**Crystals that contain nitrogen: effective electron mass, band gap and effective hole mass**

The table lists effective electron mass, band gap and effective hole mass for 6 crystals that contain nitrogen, calculated with rev-vdW-DF2 in CP2K 2026.2. Structures were relaxed beforehand with PBEsol.

| crystal | structure | electron mass (mₑ) | band gap (eV) | hole mass (mₑ) |
|---|---|---|---|---|
| YSc2Al2N5 | Immm | 0.32 | 0.51 | 0.4 |
| Si2GeN4 | P2_1/m | 0.42 | 3.66 | 1.1 |
| Y2ScAlGa4N8 | C2/m | 0.51 | 1.34 | 0.6 |
| YSc2AlN4 | P1 | 0.27 | 0.38 | 0.6 |
| ZrSi4GeN8 | Pm | 0.76 | 2.52 | 1.3 |
| YScAlN3 | P3m1 | 0.33 | 2.19 | 2.0 |

The largest band gap belongs to Si2GeN4 (3.66 eV), the smallest to YSc2AlN4 (0.38 eV). The effective electron mass is mostly larger where the band gap is larger. Against this tendency, the band gap of Si2GeN4 exceeds that of Y2ScAlGa4N8 (3.66 eV against 1.34 eV), while its effective electron mass is smaller: 0.42 mₑ against 0.51 mₑ.